Table of sheets that contain arsenic with computed electron affinity and minimum direct gap

We computed electron affinity and minimum direct gap with PBE+D3(BJ) in Quantum ESPRESSO for 6 sheets that contain arsenic, and the table gives the results.

| crystal | form | electron affinity (eV) | minimum direct gap (eV) |
|---|---|---|---|
| BAs | single layer | 4.1 | 0.8 |
| BiAsTe2Se | single layer | 4.4 | 1.0 |
| As4Se3S3 | single layer | 4.4 | 1.0 |
| GeAsSe | single layer | 3.7 | 1.9 |
| AsI3 | 2 layers | 4.0 | 2.1 |
| Si3As2O9 | single layer | 1.5 | 5.3 |

The 3 crystals that contain selenium have a mean electron affinity of 4.2 eV, and the others one of 3.2 eV. The electron affinity and the minimum direct gap tend to move in opposite directions: where the electron affinity is larger, the minimum direct gap is mostly smaller. The tendency does not hold for BiAsTe2Se and BAs. The electron affinity is 4.4 eV for BiAsTe2Se and 4.1 eV for BAs, while the minimum direct gap is 1.0 eV and 0.8 eV respectively, so the minimum direct gap of BiAsTe2Se is larger.